Here we compare 8 crystals of two elements. For each, the table gives the mean nearest-neighbour distance, maximum zone-centre phonon frequency without LO shift and density of states near the Fermi level. These were calculated with PBE, using VASP 6.6.1.

| crystal | structure | mean nearest-neighbour distance (Å) | max. phonon at Γ, no LO shift (cm⁻¹) | DOS within 0.2 eV of the Fermi level (states/eV per atom) |
|---|---|---|---|---|
| LaTe | rock salt | 3.24 | 146.1 | 0.73 |
| TiNb | Cmmm | 2.83 | 172.1 | 1.73 |
| BaSi2 | P6/mmm | 2.78 | 384.2 | 0.63 |
| NbCo3 | Cu3Au type | 2.57 | 253.9 | 1.03 |
| Ni3Os | I4/mmm | 2.54 | 265.8 | 1.37 |
| Fe2Ni | I4/mmm | 2.49 | 280.9 | 0.80 |
| NbC | NiAs type | 2.28 | 591.4 | 0.47 |
| TiB | rock salt | 2.27 | 518.8 | 0.61 |

A higher density of states near the Fermi level usually means a lower maximum zone-centre phonon frequency without LO shift in this table. The link is a tendency, not an exact one. Compare Ni3Os with LaTe. The density of states near the Fermi level of Ni3Os is higher, 1.37 states/eV per atom against 0.73 states/eV per atom. But the maximum zone-centre phonon frequency without LO shift of Ni3Os is higher, 265.8 cm⁻¹ against 146.1 cm⁻¹. The highest density of states near the Fermi level in the table is that of TiNb. The lowest is that of NbC.